The calculations used r2SCAN as implemented in the unnamed plane-wave code. They were carried out for 7 hydrogen interstitials in crystals that contain oxygen. The table gives the resulting maximum gap near the Fermi level, maximum shift of a host atom and defect formation energy.

| crystal | crystal structure | defect | max. gap near the Fermi level (eV) | max. shift of a host atom (Å) | defect formation energy (eV) |
|---|---|---|---|---|---|
| Sc2AlGaO6 | Cm | H interstitial, cell of 31 atoms | 3.6 | 0.212 | 1.80 |
| ZnO | R3m | H interstitial, cell of 33 atoms | 1.1 | 0.612 | 1.54 |
| TaAlO4 | Pbcn | H interstitial, cell of 49 atoms | 3.9 | 0.198 | 1.61 |
| CaO | I4/mmm | H interstitial, +3% biaxial strain in the (001) plane, cell of 33 atoms | 3.6 | 0.348 | 2.94 |
| Mg2ZnO3 | P-3m1 | H interstitial, cell of 49 atoms | 3.1 | 0.415 | 3.45 |
| ThSeO | P4/nmm | H interstitial, cell of 25 atoms | 1.3 | 0.048 | 2.21 |
| ZrHfSi2O8 | I-4m2 | H interstitial, cell of 37 atoms | 5.2 | 0.419 | 3.30 |

In this table, the defect formation energy does not follow the maximum shift of a host atom in any clear way. Sorted by maximum shift of a host atom, the table starts with the H interstitial in ThSeO at 0.048 Å. It ends with the H interstitial in ZnO at 0.612 Å.

The defect energies assume neutral defects. Atoms added or removed are exchanged with the pure elements.